**Effective electron masses of crystals of space group P4/mmm**

Effective electron masses, calculated with PBE in VASP 6.6.1, for 9 crystals of space group P4/mmm. Values are below. Structures were relaxed beforehand with a different method, PBEsol. Mean atomic mass is not a calculated result. It follows from the formula.

| crystal | electron mass (mₑ) | mean atomic mass (u) |
|---|---|---|
| ZrSnPb2O6 | 0.281 | 72.03 |
| Ba2ZrPbO6 | 0.301 | 66.91 |
| Sr2ZrSnO6 | 0.327 | 48.12 |
| BaZrAl2O6 | 0.599 | 37.85 |
| HfSnPb2O6 | 0.285 | 80.76 |
| BaZrGa2O6 | 0.629 | 46.40 |
| NaLiCl2 | 0.433 | 25.21 |
| MgZrAl2O6 | 0.675 | 26.55 |
| Cs2BrCl | 0.323 | 95.29 |

Most crystals here follow one pattern. The larger the effective electron mass, the lower the mean atomic mass. A few break it. BaZrGa2O6 and NaLiCl2 go against this. Effective electron mass: 0.629 mₑ for BaZrGa2O6, 0.433 mₑ for NaLiCl2. Mean atomic mass: 46.40 u for BaZrGa2O6, 25.21 u for NaLiCl2. So BaZrGa2O6 has the larger effective electron mass but the higher mean atomic mass. Sr2ZrSnO6 and Cs2BrCl have nearly the same effective electron mass (0.327 mₑ and 0.323 mₑ). Their mean atomic masses differ clearly: 48.12 u and 95.29 u. Of these crystals, 3 contain lead. Their effective electron masses average 0.289 mₑ, against 0.498 mₑ for the others.